**Calculated density and formation energy for crystals of space group R3m that contain antimony**

For 15 crystals of space group R3m that contain antimony I calculated the density and formation energy with PBE, using VASP. The results are in the table.

| crystal | density (g/cm³) | formation energy (eV/atom) |
|---|---|---|
| Al3InSb3N | 4.74 | −0.083 |
| AlGa3Sb2As2 | 4.85 | −0.229 |
| AlIn4Sb3P2 | 4.88 | −0.129 |
| AlIn4Sb4As | 5.15 | −0.137 |
| AlIn4Sb5 | 5.17 | −0.117 |
| Ga3InSb3As | 5.29 | −0.163 |
| In5Sb3As2 | 5.36 | −0.149 |
| In5Sb4As | 5.37 | −0.133 |
| Ga7SbAs3N3 | 5.43 | 0.008 |
| AlGaBiSb | 5.60 | −0.046 |
| In5Bi2Sb3 | 5.94 | −0.066 |
| In2B2SbAsN2 | 5.97 | 0.052 |
| In4AuSb5 | 6.00 | −0.046 |
| InAuSb2 | 6.98 | 0.041 |
| Zn3GaAu3Sb | 10.74 | −0.054 |

The density ranged from 4.74 g/cm³ for Al3InSb3N up to 10.74 g/cm³ for Zn3GaAu3Sb. There was a general tendency for a higher density to go with a higher formation energy.

One exception was Ga3InSb3As: its density was higher than that of Al3InSb3N (5.29 g/cm³ against 4.74 g/cm³), yet its formation energy was lower (−0.163 eV/atom against −0.083 eV/atom). In5Sb3As2 and Ga7SbAs3N3 had nearly the same density (5.36 g/cm³ and 5.43 g/cm³) but clearly different formation energy: −0.149 eV/atom against 0.008 eV/atom.

The calculations did not establish that every crystal here can be made. Several are known only on paper.